# Computed Fermi velocity and formation energy for crystals of space group P-6m2

Using PBEsol in Quantum ESPRESSO, we calculated the Fermi velocity and formation energy of 21 crystals of space group P-6m2, and the results are collected in the table below. The mean atomic mass is given by the formula of each crystal, not by the calculations.

<table>
<tr><th>crystal</th><th>mean Fermi velocity (×10⁵ m/s)</th><th>formation energy (eV/atom)</th><th>mean atomic mass (u)</th></tr>
<tr><td>Ti2CN</td><td>4.507</td><td>−1.2756</td><td>30.4</td></tr>
<tr><td>ZrMoP2</td><td>2.714</td><td>−1.0385</td><td>62.3</td></tr>
<tr><td>InCuO2</td><td>2.423</td><td>−0.8869</td><td>52.6</td></tr>
<tr><td>NbVCN</td><td>4.577</td><td>−0.7641</td><td>42.5</td></tr>
<tr><td>BaTaSe2</td><td>4.723</td><td>−0.7127</td><td>119.1</td></tr>
<tr><td>TaInSe2</td><td>4.500</td><td>−0.6664</td><td>113.4</td></tr>
<tr><td>HfTaC2</td><td>6.159</td><td>−0.5875</td><td>95.9</td></tr>
<tr><td>Ti2SiC</td><td>4.084</td><td>−0.5688</td><td>34.0</td></tr>
<tr><td>V3N</td><td>2.313</td><td>−0.5494</td><td>41.7</td></tr>
<tr><td>TiMoSi2</td><td>4.106</td><td>−0.4411</td><td>50.0</td></tr>
<tr><td>Ni2AsP</td><td>5.603</td><td>−0.3673</td><td>55.8</td></tr>
<tr><td>V2TeSe</td><td>1.829</td><td>−0.2843</td><td>77.1</td></tr>
<tr><td>Ni2PBr</td><td>2.721</td><td>−0.2442</td><td>57.1</td></tr>
<tr><td>Co2PBr</td><td>2.113</td><td>−0.2255</td><td>57.2</td></tr>
<tr><td>TaWC2</td><td>6.586</td><td>−0.1549</td><td>97.2</td></tr>
<tr><td>ZnSiN2</td><td>5.260</td><td>−0.1094</td><td>30.4</td></tr>
<tr><td>MnFe3</td><td>3.227</td><td>−0.0270</td><td>55.6</td></tr>
<tr><td>In2Bi</td><td>10.094</td><td>0.0186</td><td>146.2</td></tr>
<tr><td>CrFe3</td><td>2.726</td><td>0.0703</td><td>54.9</td></tr>
<tr><td>CoNiPd2</td><td>2.593</td><td>0.0939</td><td>82.6</td></tr>
<tr><td>CoNiRu2</td><td>3.453</td><td>0.1508</td><td>79.9</td></tr>
</table>

Of all the crystals here, In2Bi has the highest Fermi velocity, at 10.094 ×10⁵ m/s, and V2TeSe the lowest Fermi velocity, at 1.829 ×10⁵ m/s. There is no obvious pattern linking the mean atomic mass to the Fermi velocity in this set.